Listed below are the volume per atom and elastic constant C33 of 11 crystals that contain silicon. The values were calculated with UPET at the PET-OMat-S level.

| crystal | structure | volume per atom (Å³) | C33 (GPa) |
|---|---|---|---|
| ZrRuSi2 | P4/mmm | 15.2 | 249.6 |
| HfMoSiC | R3m | 14.3 | 258.7 |
| BaSrSi4 | P-3m1 | 24.7 | 73.3 |
| SiSnP2 | P3m1 | 28.1 | 3.0 |
| InFe2Co4Si | R-3m | 12.2 | 269.8 |
| ZnSiN2 | R-3m | 8.8 | 371.0 |
| NiRuSi2 | P4/mmm | 12.0 | 302.3 |
| CoNi3Si2 | P-3m1 | 10.8 | 340.8 |
| Pd2Ir2SiGe | P-6m2 | 14.5 | 320.3 |
| ZrSi6C7 | I-4m2 | 11.3 | 339.8 |
| CoIrSi4 | P4/mmm | 14.2 | 219.9 |

- The upper end of the volume per atom range is occupied by SiSnP2 (28.1 Å³) and the lower end by ZnSiN2 (8.8 Å³).
- A broad inverse correlation between volume per atom and elastic constant C33 is observed, with a larger volume per atom mostly going together with a lower elastic constant C33.
- One counterexample is found in Pd2Ir2SiGe, whose volume per atom is larger than that of InFe2Co4Si (14.5 Å³ against 12.2 Å³) while its elastic constant C33 is higher (320.3 GPa against 269.8 GPa).